Each row gives density of states near the Fermi level and Fermi velocity for one of 6 elemental crystals. The values come from LDA (VWN) calculations in FLEUR. Structures were taken from an earlier relaxation with PBE.

| crystal | DOS within 0.2 eV of the Fermi level (states/eV per atom) | mean Fermi velocity (×10⁵ m/s) |
|---|---|---|
| Cu (hcp) | 0.33 | 9.6 |
| Cu (P6_3/mmc) | 0.32 | 9.7 |
| Pd (hcp) | 2.41 | 2.4 |
| Ti (bcc) | 2.29 | 3.0 |
| Mo (fcc) | 1.28 | 5.4 |
| In (bcc) | 0.47 | 14.4 |

In and Pd mark the two ends of the Fermi velocity range. The value is 14.4 ×10⁵ m/s for In and 2.4 ×10⁵ m/s for Pd. Where the density of states near the Fermi level is higher, the Fermi velocity is mostly lower. The tendency does not hold for In and Cu (hcp). Here In has the higher density of states near the Fermi level, 0.47 states/eV per atom against 0.33 states/eV per atom, but a higher Fermi velocity, 14.4 ×10⁵ m/s against 9.6 ×10⁵ m/s.